We calculated the maximum gap near the Fermi level and maximum atomic spin moment of 9 point defects in crystals that contain oxygen with PBE0@PBE, using GPAW, and collect the results here. Before these calculations, all structures had been relaxed with r2SCAN.

```
crystal,crystal structure,defect,max. gap near the Fermi level (eV),max. spin moment of an atom (μB)
YNbO4,P2/c,"W-doped, cell of 24 atoms",3.415,0.635
Al2O3,C2/m,"Al vacancy (4-fold site), cell of 29 atoms",4.090,0.468
ZrHf3O8,P-42m,"Hf vacancy (site 1 of 2), cell of 23 atoms",2.884,0.437
NbAlO4,C2/m,16.7% Sn,3.449,0.415
LuYTa2O8,C2,"Ta interstitial, cell of 25 atoms",3.453,0.331
SnSiO4,Cmmm,12.5% N,3.571,0.316
Cs3TaO8,I-42m,"N-doped, cell of 24 atoms",4.161,0.242
SiO2,P4_12_12,12.5% Sb,3.252,0.197
NaMgBO3,C2/c,25% Ge,2.752,0.147
```

Of all the crystals listed, W-doped YNbO4 has the largest maximum atomic spin moment (0.635 μB) and NaMgBO3 with 25% Ge the smallest (0.147 μB). Knowing the maximum atomic spin moment of a crystal here tells you little about its maximum gap near the Fermi level.